Listed below are the bulk modulus and shear modulus of 16 crystals of space group Pm, as calculated with PET-MAD-S 1.6 using UPET. The mean atomic mass depends only on the chemical formula and is therefore not a result of the calculations.

| crystal | bulk modulus (GPa) | mean atomic mass (u) | shear modulus (GPa) |
|---|---|---|---|
| B8PN7 | 321.9 | 13.47 | 312 |
| YScAl4N6 | 139.8 | 27.15 | 96 |
| Si3GeSnC3 | 97.6 | 38.95 | 56 |
| Si5Ge3SnC3 | 104.5 | 42.75 | 63 |
| Al2Ga4SbN5 | 133.1 | 43.72 | 76 |
| Al12SbAs9P2 | 67.4 | 49.24 | 40 |
| Al6Cu3Pt | 120.5 | 54.76 | 74 |
| Zr2TiTaSi4 | 145.8 | 65.45 | 95 |
| Zr5Hf3Si8 | 132.1 | 76.02 | 90 |
| Zr3TaSi3Ge | 143.5 | 76.44 | 88 |
| Si8Ge6Sn3Pb3 | 58.9 | 81.91 | 31 |
| Sb4Te4SeS | 19.5 | 110.85 | 12 |
| CsRb3Ba4I12 | 12.4 | 123.07 | 6 |
| In3Ag3PbSb | 54.8 | 124.63 | 13 |
| Ga3Au2Ir2Sn3 | 97.4 | 134.37 | 29 |
| Hf2Te3Se | 19.4 | 136.46 | 14 |

The bulk moduli and shear moduli in the table are broadly correlated: crystals with a higher bulk modulus mostly show a higher shear modulus. This trend is not followed by Al2Ga4SbN5 and Zr5Hf3Si8. For Al2Ga4SbN5, the bulk modulus is 133.1 GPa and the shear modulus is 76 GPa, while for Zr5Hf3Si8 they are 132.1 GPa and 90 GPa. Thus the bulk modulus of Al2Ga4SbN5 is higher, but its shear modulus is lower.